# Point defects in crystals that contain oxygen: maximum atomic spin moment, substitution energy and maximum gap near the Fermi level

The table lists the maximum atomic spin moment, substitution energy and maximum gap near the Fermi level of 20 point defects in crystals that contain oxygen, calculated with PBEsol in Quantum ESPRESSO 7.5.

| crystal | crystal structure | defect | max. spin moment of an atom (μB) | substitution energy (eV) | max. gap near the Fermi level (eV) |
|---|---|---|---|---|---|
| HfGeO4 | Pmn2_1 | V-doped, cell of 24 atoms | 0.733 | 3.682 | 1.13 |
| BaSrTi2O6 | I4mm | N-doped, cell of 30 atoms | 0.517 | 5.165 | 1.01 |
| Li2WO4 | spinel | V-doped, cell of 28 atoms | 0.174 | 1.653 | 3.84 |
| ZrHfGe2O8 | I-4 | Ga-doped, cell of 24 atoms | 0.098 | 1.616 | 4.05 |
| MgScGaO4 | R3m | Ag-doped, cell of 28 atoms | 0.383 | 6.520 | 1.57 |
| SiCO4 | P2_1 | Ga-doped, cell of 24 atoms | 0.167 | -1.073 | 5.22 |
| ScAlO3 | R3 | Mn-doped, cell of 40 atoms | 3.097 | 5.065 | 1.31 |
| LiNbO3 | R-3 | H-doped, cell of 40 atoms | 0.210 | 4.756 | 2.88 |
| AlH6ClO4 | C2/c | Se-doped, cell of 48 atoms | 0.347 | 3.275 | 3.62 |
| Li3ClO | Pm-3m | Te-doped, cell of 40 atoms | 0.252 | 3.840 | 3.81 |
| InGaZnO4 | R3m | Cd-doped, cell of 28 atoms | 0.203 | 3.940 | 0.93 |
| Mg3ZnO4 | C2/m | Cu-doped, cell of 32 atoms | 0.610 | 2.268 | 2.05 |
| LaAlO3 | R-3c | Cd-doped, cell of 40 atoms | 0.118 | 8.486 | 4.06 |
| GaNO4 | I-4 | Sn-doped, cell of 24 atoms | 0.144 | 2.163 | 2.07 |
| LaCrO3 | R-3c | Ga-doped, cell of 40 atoms | 2.185 | 0.559 | 1.29 |
| ZrHfO4 | Pban | Y-doped, cell of 24 atoms | 0.070 | 2.177 | 4.18 |
| TiP2O7 | Pa-3 | Ge-doped, cell of 40 atoms | 0.055 | 4.670 | 2.85 |
| ScZnAlO4 | R3m | Ag-doped, cell of 28 atoms | 0.362 | 4.107 | 2.11 |
| YTaO4 | P2/c | Zr-doped, cell of 24 atoms | 0.173 | 1.293 | 3.97 |
| ZrO2 | Pca2_1 | In-doped, cell of 24 atoms | 0.128 | 7.758 | 3.83 |

The data show a general trend of maximum gap near the Fermi level falling with increasing maximum atomic spin moment. Compared with Ge-doped TiP2O7, Ga-doped SiCO4 has a larger maximum atomic spin moment (0.167 μB against 0.055 μB), while its maximum gap near the Fermi level is larger (5.22 eV against 2.85 eV).